In this round I calculated mean nearest-neighbour distance and formation energy for 13 crystals of space group P4mm using VASP with PBEsol, and I list the values here. Unlike the other columns, the mean atomic mass needs no calculation beyond the formula.

```json
[
  {"crystal": "HfV3CN3", "mean nearest-neighbour distance (Å)": 2.02, "formation energy (eV/atom)": -1.15, "mean atomic mass (u)": 48.2},
  {"crystal": "BaTi2PbO6", "mean nearest-neighbour distance (Å)": 2.07, "formation energy (eV/atom)": -2.81, "mean atomic mass (u)": 53.6},
  {"crystal": "Hf2SnPb3O9", "mean nearest-neighbour distance (Å)": 2.14, "formation energy (eV/atom)": -2.27, "mean atomic mass (u)": 82.8},
  {"crystal": "CaZrNi6B", "mean nearest-neighbour distance (Å)": 2.31, "formation energy (eV/atom)": -0.32, "mean atomic mass (u)": 54.9},
  {"crystal": "NiPtSi2", "mean nearest-neighbour distance (Å)": 2.35, "formation energy (eV/atom)": -0.57, "mean atomic mass (u)": 77.5},
  {"crystal": "NiIrSiGe", "mean nearest-neighbour distance (Å)": 2.42, "formation energy (eV/atom)": -0.39, "mean atomic mass (u)": 87.9},
  {"crystal": "PtRuSiGe", "mean nearest-neighbour distance (Å)": 2.48, "formation energy (eV/atom)": -0.39, "mean atomic mass (u)": 99.2},
  {"crystal": "Co3Ni3Ru2", "mean nearest-neighbour distance (Å)": 2.49, "formation energy (eV/atom)": 0.14, "mean atomic mass (u)": 69.4},
  {"crystal": "Al3CoNiIr", "mean nearest-neighbour distance (Å)": 2.49, "formation energy (eV/atom)": -0.74, "mean atomic mass (u)": 65.1},
  {"crystal": "Al2CoRu", "mean nearest-neighbour distance (Å)": 2.51, "formation energy (eV/atom)": -0.61, "mean atomic mass (u)": 53.5},
  {"crystal": "FeCo2Ni2Pt3", "mean nearest-neighbour distance (Å)": 2.54, "formation energy (eV/atom)": -0.05, "mean atomic mass (u)": 109.5},
  {"crystal": "ZnIrRuSn", "mean nearest-neighbour distance (Å)": 2.66, "formation energy (eV/atom)": -0.08, "mean atomic mass (u)": 119.3},
  {"crystal": "TiCuAgW", "mean nearest-neighbour distance (Å)": 2.66, "formation energy (eV/atom)": 0.21, "mean atomic mass (u)": 100.8}
]
```

On the whole, a larger mean nearest-neighbour distance is mostly found in the crystals whose formation energy is higher. I note an exception in CaZrNi6B compared with Al3CoNiIr: its formation energy is higher (-0.32 eV/atom versus -0.74 eV/atom), while its mean nearest-neighbour distance is smaller (2.31 Å versus 2.49 Å). The formation energy ranges from -2.81 eV/atom for BaTi2PbO6 to 0.21 eV/atom for TiCuAgW.